## Formation energy, maximum zone-centre phonon frequency without LO shift, minimum optical phonon frequency and mean nearest-neighbour distance in a set of crystals that contain lead

Here we look at 14 crystals that contain lead. Their formation energy, maximum zone-centre phonon frequency without LO shift, minimum optical phonon frequency and mean nearest-neighbour distance were calculated with PET-MAD-S 1.6, using UPET 0.3.1, and are given in the table.

| crystal | structure | formation energy (eV/atom) | max. phonon at Γ, no LO shift (cm⁻¹) | min. optical phonon at Γ (cm⁻¹) | mean nearest-neighbour distance (Å) |
|---|---|---|---|---|---|
| Li2PbF6 | P321 | -2.61 | 535.7 | 45.4 | 2.0014 |
| MgPb2F6 | P-3m1 | -2.89 | 534.2 | -180.7 | 2.2734 |
| TiPb3F10 | Pmmm | -2.86 | 515.0 | -277.4 | 2.2678 |
| Si10Ge5Pb | P1 | 0.08 | 492.0 | 55.2 | 2.3835 |
| Be2Ge2Pb | P4/nmm | 0.31 | 486.1 | -47.2 | 2.5342 |
| GePb3C2 | P2_1 | 1.11 | 477.4 | 37.1 | 2.3909 |
| LiPbF3 | cubic perovskite | -2.81 | 463.3 | -77.9 | 2.0951 |
| Mg2Pb2TeSe3 | P3m1 | -0.86 | 287.2 | -25.5 | 2.7478 |
| HgPb5Te3S3 | P3m1 | -0.35 | 248.6 | -29.9 | 2.8512 |
| ZnPbSeS | Pmm2 | -0.59 | 248.5 | 43.1 | 2.5676 |
| HfPb2Se4 | I4/mmm | -0.80 | 234.7 | -82.0 | 2.6719 |
| LiAg2Pb | Heusler | -0.09 | 227.3 | 68.3 | 2.9415 |
| ZnPbSe2 | R-3m | -0.58 | 171.5 | -29.9 | 2.7950 |
| Pb2SbBr | P3m1 | -0.44 | 125.8 | 44.8 | 3.1256 |

Looking at the maximum zone-centre phonon frequency without LO shift, the two ends are Li2PbF6 (535.7 cm⁻¹) and Pb2SbBr (125.8 cm⁻¹). In general, the maximum zone-centre phonon frequency without LO shift goes down as the mean nearest-neighbour distance goes up, although not in every case. One case that goes against this is Si10Ge5Pb compared with LiPbF3. With a mean nearest-neighbour distance of 2.3835 Å against 2.0951 Å, Si10Ge5Pb has the larger mean nearest-neighbour distance, but its maximum zone-centre phonon frequency without LO shift of 492.0 cm⁻¹ is higher than the 463.3 cm⁻¹ of LiPbF3.

In the phonon table, a negative frequency stands for an imaginary one, which means the structure is not stable in this form.